**Films that contain silicon, computed surface energy and mean nearest-neighbour distance**

For 8 films that contain silicon, the surface energy and mean nearest-neighbour distance were calculated with MACE-MPA-0 using MACE. The results are collected in the following table.

```
crystal         crystal structure    film  surface energy (J/m²)  mean nearest-neighbour distance (Å)
Sc2Pt3Si2(010)               Pbam   8.7 Å                  1.536                               2.5478
TiSiO4(110)                I4_1md   6.6 Å                  0.736                               1.7700
TiSi(010)                    Cmmm  12.3 Å                  1.224                               2.6098
Si3C(11-20)                  P3m1   8.4 Å                  0.850                               1.9996
YTaSi2(010)                Pmc2_1  10.6 Å                  1.588                               2.5834
SiO2(0001)                 P3_121  12.7 Å                  2.188                               1.6070
RuSi(110)               CsCl type   6.2 Å                  1.806                               2.5084
TiNbSi4(010)                 Amm2   7.0 Å                  2.071                               2.4821
```

The highest surface energy in the table belongs to SiO2(0001), at 2.188 J/m². The lowest belongs to TiSiO4(110), at 0.736 J/m². The surface energy and the mean nearest-neighbour distance do not appear to be related in any clear way here.